The following table gives 15 crystals that contain nickel together with their mean nearest-neighbour distance, net spin moment per atom and density, as obtained from PBEsol calculations run in the unnamed plane-wave code. The mean atomic mass in the table is not a calculated result. It follows directly from the chemical formula.

| crystal | mean nearest-neighbour distance (Å) | mean atomic mass (u) | net moment per atom (μB) | density (g/cm³) |
|---|---|---|---|---|
| NiPt3 (C2/c) | 2.663 | 161.0 | 0.4 | 19.0 |
| NiAg (I4_1/amd) | 2.661 | 83.3 | 0.1 | 10.3 |
| Fe3Ni5Pt8 (Amm2) | 2.615 | 126.4 | 0.9 | 16.1 |
| YCoNi (Imma) | 2.609 | 68.8 | 0.3 | 7.8 |
| CoNiPt4 (P4/nmm) | 2.596 | 149.7 | 0.7 | 18.2 |
| AlIn3Co2Ni2 (I4mm) | 2.595 | 75.8 | 0.2 | 9.0 |
| Mn5Ni4Pt3 (Pm) | 2.538 | 91.2 | 1.5 | 12.1 |
| Al6CoNiRu4 (Cmmm) | 2.518 | 57.0 | 0.0 | 7.5 |
| Ni5Pd3 (Pm) | 2.479 | 76.6 | 0.5 | 10.4 |
| Co3Ni2Ir (P-3m1) | 2.464 | 81.1 | 1.1 | 11.9 |
| CoNi6Pt (R-3m) | 2.375 | 75.8 | 0.7 | 11.3 |
| NiCu2SnS4 (I-4) | 2.236 | 54.1 | 0.1 | 4.9 |
| NiSb2O6 (P-31m) | 2.017 | 44.2 | 0.2 | 6.5 |
| FeNi3B4 (Amm2) | 1.943 | 34.4 | 0.1 | 7.3 |
| InNi2PO6 (R3) | 1.824 | 35.9 | 0.0 | 6.2 |

The net spin moment per atom follows the density fairly well here. In most pairs of crystals, the one with the higher density also has the larger net spin moment per atom. NiPt3 and Co3Ni2Ir are an example that does not fit. Although the density of NiPt3 is higher (19.0 g/cm³, versus 11.9 g/cm³ for Co3Ni2Ir), its net spin moment per atom is smaller (0.4 μB, versus 1.1 μB).

Another exception is found with NiAg and NiSb2O6. NiAg has the higher density of the two (10.3 g/cm³ against 6.5 g/cm³), yet its net spin moment per atom is smaller than that of NiSb2O6 (0.1 μB against 0.2 μB). It helps to split the table in two. Of the crystals, 5 contain platinum, and their mean net spin moment per atom is 0.8 μB, whereas the other crystals have a mean of 0.3 μB.